A table of 7 crystals of four elements is given below, with the formation energy and c-axis phonon-limited resistivity at 300 K of each. These quantities were computed with r2SCAN, and the unnamed code was used for the calculations.

| crystal | formation energy (eV/atom) | c-axis phonon-limited resistivity at 300 K (μΩ cm) |
|---|---|---|
| Al3NiCuRu (P4mm) | -0.58 | 15.6 |
| TiTaAlC (P6_3mc) | -0.77 | 17.3 |
| TaNb2MoC2 (P3m1) | -0.54 | 20.4 |
| Ta2V2CN (P3m1) | -0.78 | 20.8 |
| HfTi2CN2 (P3m1) | -1.64 | 25.9 |
| Zr3Al3Cu2Rh (P-62m) | -0.65 | 38.4 |
| BaAuSi2Ge (I4mm) | -0.40 | 97.6 |

In this table, formation energy and c-axis phonon-limited resistivity at 300 K are not related in any clear way. For the 4 crystals that contain carbon, the formation energy averages -0.93 eV/atom. The remaining crystals average -0.54 eV/atom. For BaAuSi2Ge, the formation energy is highest in the table, at -0.40 eV/atom. For HfTi2CN2, it is lowest, at -1.64 eV/atom.